Zinc vacancies with their computed defect formation energy, maximum shift of a host atom and outward shift of the neighbours

We calculated the defect formation energy, maximum shift of a host atom and outward shift of the neighbours for 14 zinc vacancies using PET-OMat-S in UPET, and the results are gathered in the table.

```
crystal      crystal structure                                               defect  defect formation energy (eV)  max. shift of a host atom (Å)  mean outward shift of neighbours (Å)
LaZn2              cubic Laves                         Zn vacancy, cell of 23 atoms                          1.27                            0.1                                 0.065
Zn3CdAs8                  C222           Zn vacancy (site 2 of 2), cell of 23 atoms                          1.03                            0.1                                 0.029
MgZn2S3                    R3m           Zn vacancy (site 2 of 4), cell of 35 atoms                          3.96                            0.1                                 0.057
Mg3ZnO4                   Cmmm                         Zn vacancy, cell of 31 atoms                          4.97                            0.1                                 0.108
MgZn2Te3                 P-4m2           Zn vacancy (site 1 of 2), cell of 23 atoms                          2.38                            0.1                                -0.090
MgZnSe2                    R3m                         Zn vacancy, cell of 27 atoms                          3.60                            0.1                                 0.020
Zn2SeS                     R3m  Zn vacancy (next to 1 S and 3 Se), cell of 27 atoms                          3.27                            0.2                                -0.126
Zn5Be2Se3S4                R3m           Zn vacancy (site 4 of 5), cell of 55 atoms                          2.53                            0.2                                -0.152
ZnCd2TeSeS                Pmm2  Zn vacancy (next to 2 S and 2 Te), cell of 23 atoms                          2.60                            0.2                                -0.028
CdZnS2                    P3m1                         Zn vacancy, cell of 35 atoms                          3.77                            0.2                                 0.020
MgZn3O4                   P3m1           Zn vacancy (site 1 of 3), cell of 31 atoms                          5.36                            0.2                                 0.177
MgZn2CdO4                   Cm           Zn vacancy (site 1 of 2), cell of 31 atoms                          5.65                            0.3                                 0.204
MgZnO2                    P3m1           Zn vacancy (site 1 of 3), cell of 35 atoms                          5.33                            0.3                                 0.265
MgZn3Cd2O6                  C2           Zn vacancy (site 1 of 2), cell of 35 atoms                          5.46                            0.4                                 0.359
```

The defect formation energy mostly follows the outward shift of the neighbours. Crystals whose outward shift of the neighbours is larger generally show a higher defect formation energy. The Zn vacancy in Zn3CdAs8 runs against this trend. Its outward shift of the neighbours is larger than that of the Zn vacancy in Zn2SeS (0.029 Å against -0.126 Å), yet its defect formation energy is lower (1.03 eV against 3.27 eV).

For the 5 entries that contain oxygen, the defect formation energy averages 5.35 eV. For all other entries the average is 2.71 eV. At 5.65 eV, the Zn vacancy in MgZn2CdO4 tops the table in defect formation energy, while the Zn vacancy in Zn3CdAs8 sits at the bottom with 1.03 eV.

Defect energies are given for neutral defects, with atoms exchanged with the pure elements.